# Data set of films with (100) faces that contain tellurium: electron affinity and band gap

The electron affinity and band gap listed here for 10 films with (100) faces that contain tellurium are calculated values. We obtained them with PBEsol in VASP.

```
crystal            crystal structure    film  electron affinity (eV)  band gap (eV)
SnPb2TeSe2(100)                 Immm   8.7 Å                   3.912           0.27
Cd2Hg3Te3Se2(100)               Imm2   9.0 Å                   4.361           0.73
KAg2SbTe4(100)                 I-42m   7.3 Å                   3.806           0.38
BaLiTeF(100)                  P4/nmm   8.9 Å                   1.895           2.03
Mg3TeSeS(100)                   Imm2   6.4 Å                   3.343           2.10
NbBiTe4(100)                  Pmn2_1   5.7 Å                   4.510           0.37
Sc2GeTe3Se(100)                 Imm2  11.4 Å                   4.333           0.42
Y2TeO2(100)                   I4/mmm   7.8 Å                   2.044           0.88
Zn5TeS4(100)                   I-4m2   5.9 Å                   3.744           1.28
Zn2TeSe(100)                  Pmn2_1   8.3 Å                   3.478           2.09
```

Across the table, a larger band gap tends to go with a smaller electron affinity. Cd2Hg3Te3Se2(100) and SnPb2TeSe2(100) are an example where the tendency fails: the band gap of Cd2Hg3Te3Se2(100) is larger (0.73 eV against 0.27 eV), and still its electron affinity, 4.361 eV, is larger than the 3.912 eV found for SnPb2TeSe2(100). NbBiTe4(100) has the largest electron affinity in the table, at 4.510 eV. The smallest electron affinity belongs to BaLiTeF(100), at 1.895 eV.